### Table of computed volume per atom, formation energy and density for crystals that contain thorium

The table lists the volume per atom, formation energy and density of 9 crystals that contain thorium. We calculate all values with SevenNet-l3i5 in SevenNet 0.13.0.

| crystal | volume per atom (Å³) | formation energy (eV/atom) | density (g/cm³) |
|---|---|---|---|
| ThO2 (fluorite) | 14.788 | −3.896 | 9.9 |
| ThCdSe3 (Cmcm) | 26.357 | −1.241 | 7.3 |
| ThOsSi3 (I4mm) | 18.113 | −0.671 | 9.3 |
| ThGe2 (Cmmm) | 23.664 | −0.628 | 8.8 |
| Th3B2C3 (P2/m) | 16.174 | −0.469 | 9.7 |
| Th5Bi3 (P6_3/mcm) | 31.369 | −0.437 | 11.8 |
| Th3Pb2 (P4/mbm) | 32.129 | −0.273 | 11.5 |
| Th2Tl (I4/mcm) | 31.338 | −0.104 | 11.8 |
| Th2Ag (I4/mcm) | 28.314 | −0.070 | 11.2 |

The formation energy and the volume per atom follow a common trend: where the formation energy is higher, the volume per atom is usually larger too. Compared with ThCdSe3, Th3B2C3 has a higher formation energy (−0.469 eV/atom against −1.241 eV/atom), yet a smaller volume per atom (16.174 Å³ against 26.357 Å³), contrary to the trend. With 32.129 Å³, Th3Pb2 reaches the largest volume per atom of the set. ThO2 marks the other end with 14.788 Å³.